The table below lists the effective electron mass, formation energy and mean nearest-neighbour distance of 8 crystals that contain hydrogen, which we calculate with r2SCAN in GPAW.

| crystal | electron mass (mₑ) | formation energy (eV/atom) | mean nearest-neighbour distance (Å) |
|---|---|---|---|
| KPTeH2O3 (Cm) | 0.68 | −1.4440 | 1.55 |
| ZrTeH2O6 (R-3) | 1.03 | −1.6350 | 1.56 |
| CsHF2 (I4/mcm) | 0.51 | −2.4074 | 1.63 |
| CdHClO (P6_3mc) | 0.33 | −1.2748 | 1.73 |
| NaLiPtH4 (I-4m2) | 0.55 | −0.4405 | 1.85 |
| NaAgPdH4 (I-4m2) | 0.32 | −0.0632 | 1.85 |
| Rb3NaH4 (Pmmm) | 0.50 | −0.2163 | 2.77 |
| CsRb3H4 (Pm-3m) | 0.49 | −0.2518 | 3.06 |

- The table places NaAgPdH4 at one end of the formation energy range, with −0.0632 eV/atom, and CsHF2 at the other, with −2.4074 eV/atom.
- In most cases, a larger mean nearest-neighbour distance goes together with a higher formation energy.
- One departure is seen for CsHF2, whose mean nearest-neighbour distance of 1.63 Å is larger than the 1.55 Å of KPTeH2O3, while its formation energy of −2.4074 eV/atom is lower than the −1.4440 eV/atom of KPTeH2O3.
- A further case is CsRb3H4, which has a larger mean nearest-neighbour distance than NaAgPdH4 (3.06 Å and 1.85 Å) but a formation energy that is lower than the one for NaAgPdH4 (−0.2518 eV/atom versus −0.0632 eV/atom).